# Crystals of space group Cm and their computed Debye temperature, longitudinal speed of sound and formation energy

Here we have 7 crystals of space group Cm. Their Debye temperature, longitudinal speed of sound and formation energy were computed with LDA, using CP2K. The mean atomic mass in the table is not a calculated result: it follows directly from the chemical formula.

\begin{tabular}{lrrrr}
\hline
crystal & mean atomic mass (u) & elastic Debye temperature (K) & longitudinal speed of sound (km/s) & formation energy (eV/atom) \\
\hline
Si6GeSn5 & 69.56 & 310 & 4.88 & 0.21 \\
Si4GeSn3 & 67.64 & 330 & 5.05 & 0.17 \\
GaInAsN & 68.37 & 278 & 4.49 & -0.13 \\
Sb4TeSe5 & 100.95 & 232 & 3.59 & -0.22 \\
AlIn3SbAsP2 & 78.76 & 280 & 4.60 & -0.22 \\
Ge2SnS3 & 60.02 & 285 & 4.19 & -0.38 \\
ZnCd2HgSe4 & 100.83 & 188 & 3.58 & -0.47 \\
\hline
\end{tabular}

- There is a clear tendency in the table for a higher longitudinal speed of sound to come with a higher Debye temperature.
- The tendency does not hold for GaInAsN and Ge2SnS3. The longitudinal speed of sound is 4.49 km/s for GaInAsN and 4.19 km/s for Ge2SnS3, while the Debye temperature is 278 K and 285 K respectively, so the Debye temperature of GaInAsN is lower.
- A mean Debye temperature of 308 K holds for the 3 crystals that contain germanium, while the rest average 244 K.
- Of all entries, Si4GeSn3 has the highest Debye temperature, at 330 K, and ZnCd2HgSe4 the lowest, at 188 K.